I used the unnamed code with r2SCAN to calculate the formation energy, effective hole mass, effective electron mass and basal-plane lattice thermal conductivity at 300 K of the 9 crystals that contain germanium in this table.

```
crystal     structure  formation energy (eV/atom)  hole mass (mₑ)  electron mass (mₑ)  basal-plane lattice thermal conductivity at 300 K (W/(m K))
Si11Ge           P3m1                      0.0036            0.25                0.28                                                         91.0
Si7Ge5           P3m1                      0.0305            0.16                0.27                                                         66.7
Zn2SiGeP4         I-4                     −0.3456            0.29                0.51                                                         29.8
Ge3Sn3N8         R-3m                      0.0691            0.70                0.16                                                         27.5
Zn2SiGeAs4        I-4                     −0.2571            0.16                0.18                                                         19.4
Zn2SiGeSb4        I-4                     −0.0377            0.08                0.14                                                         17.2
Zn2GeSnAs4        I-4                     −0.2425            0.08                0.03                                                         15.4
ZnCu2GeSe4        I-4                     −0.4386            0.15                0.06                                                          6.2
ZnAg2GeTe4        I-4                     −0.2207            0.13                0.06                                                          1.5
```

Sorting by basal-plane lattice thermal conductivity at 300 K roughly sorts by effective electron mass too, since higher basal-plane lattice thermal conductivities at 300 K tend to come with larger effective electron masses. I note Zn2GeSnAs4 against ZnAg2GeTe4 as an exception: the basal-plane lattice thermal conductivity at 300 K is 15.4 W/(m K) vs. 1.5 W/(m K), so the basal-plane lattice thermal conductivity at 300 K of Zn2GeSnAs4 is higher, while its effective electron mass, 0.03 mₑ, is smaller than the 0.06 mₑ I get for ZnAg2GeTe4. Si11Ge has the highest basal-plane lattice thermal conductivity at 300 K in the table, 91.0 W/(m K), and ZnAg2GeTe4 has the lowest basal-plane lattice thermal conductivity at 300 K, 1.5 W/(m K). Mean basal-plane lattice thermal conductivity at 300 K: 14.9 W/(m K) for the 6 crystals that contain zinc, 61.7 W/(m K) for the others.